Outward shift of the neighbours and maximum shift of a host atom across zinc vacancies

Here are 9 zinc vacancies with their outward shift of the neighbours and maximum shift of a host atom. The values come from PET-OMat-S calculations run in UPET.

| crystal | crystal structure | defect | mean outward shift of neighbours (Å) | max. shift of a host atom (Å) |
|---|---|---|---|---|
| Zn5CoO6 | Cm | Zn vacancy (site 2 of 5), cell of 35 atoms | 0.33 | 0.668 |
| ZnSiH6 | Imma | Zn vacancy, cell of 31 atoms | 0.10 | 0.205 |
| Zn2Al3GaO8 | R-3m | Zn vacancy, cell of 27 atoms | 0.09 | 0.105 |
| ZnPd3 | P6_3/mmc | Zn vacancy, cell of 23 atoms | -0.01 | 0.021 |
| Ti2Zn | I4/mmm | Zn vacancy, cell of 26 atoms | -0.01 | 0.073 |
| ZnHg3Se2S2 | Pmm2 | Zn vacancy, cell of 31 atoms | -0.05 | 0.258 |
| MgZnTe2 | R3m | Zn vacancy (site 1 of 2), cell of 31 atoms | -0.07 | 0.259 |
| Zn4SeS3 | Amm2 | Zn vacancy (next to 2 S and 2 Se), cell of 47 atoms | -0.16 | 0.280 |
| Zn5Te2Se2S | R3m | Zn vacancy (next to 4 Te), cell of 29 atoms | -0.23 | 0.240 |

The maximum shift of a host atom ranges from 0.021 Å for the Zn vacancy in ZnPd3 up to 0.668 Å for the Zn vacancy in Zn5CoO6. There's no clear trend linking the maximum shift of a host atom to the outward shift of the neighbours among these crystals.